The values in the following table are minimum optical phonon frequency and maximum zone-centre phonon frequency without LO shift for 13 crystals that contain thorium, all computed with SevenNet-l3i5 in SevenNet.

| crystal | structure | min. optical phonon at Γ (cm⁻¹) | max. phonon at Γ, no LO shift (cm⁻¹) |
|---|---|---|---|
| Th2Tl | I4/mcm | 29 | 136 |
| ThSbSe | P4/nmm | 45 | 143 |
| Th2Ag | I4/mcm | 39 | 158 |
| Th2In | I4/mcm | 38 | 166 |
| ThAsSe | P4/nmm | 46 | 177 |
| ThNi2Ge2 | I4/mmm | -40 | 229 |
| ThCo2Sn2 | P4/nmm | -45 | 256 |
| Th3Si2 | P4/mbm | 55 | 310 |
| ThTc2Si2 | I4/mmm | 57 | 339 |
| ThPd2Si2 | I4/mmm | 92 | 400 |
| ThTi2O6 | C2/m | 99 | 736 |
| ThOs2B2 | Fddd | 53 | 801 |
| ThB12 | Fm-3m | 157 | 903 |

In most pairs of crystals, the one with the higher maximum zone-centre phonon frequency without LO shift also has the higher minimum optical phonon frequency. ThCo2Sn2 and ThSbSe go against this tendency. ThCo2Sn2 has the higher maximum zone-centre phonon frequency without LO shift (256 cm⁻¹ against 143 cm⁻¹), yet its minimum optical phonon frequency is lower (-45 cm⁻¹ against 45 cm⁻¹). A further exception is ThNi2Ge2 compared with Th2Ag. Although ThNi2Ge2 has a higher maximum zone-centre phonon frequency without LO shift (229 cm⁻¹ versus 158 cm⁻¹), its minimum optical phonon frequency of -40 cm⁻¹ is lower than the 39 cm⁻¹ found for Th2Ag. Of all entries, ThB12 shows the highest minimum optical phonon frequency (157 cm⁻¹) and ThCo2Sn2 the lowest (-45 cm⁻¹).

When the table shows a phonon frequency below zero, it should be read as imaginary. That points to a structure that is not stable as it stands in this form.